## Calculated band gap and mean nearest-neighbour distance of crystals that contain caesium

For 8 crystals that contain caesium, the table gives band gap and mean nearest-neighbour distance as calculated with r2SCAN in VASP.

```json
[
  {"crystal": "Cs3NiF5", "structure": "P4/mbm", "band gap (eV)": 1.92, "mean nearest-neighbour distance (Å)": 2.33},
  {"crystal": "CsAuC2N2", "structure": "R-3", "band gap (eV)": 3.75, "mean nearest-neighbour distance (Å)": 1.64},
  {"crystal": "Cs2O", "structure": "rutile", "band gap (eV)": 0.30, "mean nearest-neighbour distance (Å)": 2.86},
  {"crystal": "Cs2PdBr6", "structure": "Fm-3m", "band gap (eV)": 0.88, "mean nearest-neighbour distance (Å)": 2.79},
  {"crystal": "CsAgF3", "structure": "I4/mcm", "band gap (eV)": 0.00, "mean nearest-neighbour distance (Å)": 2.32},
  {"crystal": "CsInCl3", "structure": "cubic perovskite", "band gap (eV)": 0.00, "mean nearest-neighbour distance (Å)": 2.93},
  {"crystal": "Cs3Bi", "structure": "P6_3/mmc", "band gap (eV)": 0.00, "mean nearest-neighbour distance (Å)": 3.96},
  {"crystal": "Cs2Pb3Bi", "structure": "R-3m", "band gap (eV)": 0.00, "mean nearest-neighbour distance (Å)": 3.63}
]
```

A tendency is clear: where the mean nearest-neighbour distance is larger, the band gap is mostly smaller. Against the trend, the band gap of Cs2O (0.30 eV) is larger than that of CsAgF3 (0.00 eV), even though the mean nearest-neighbour distance of Cs2O is larger, 2.86 Å against 2.32 Å. A clear contrast appears between Cs3NiF5 and CsAgF3: nearly equal in mean nearest-neighbour distance (2.33 Å, 2.32 Å), they differ in band gap (1.92 eV, 0.00 eV).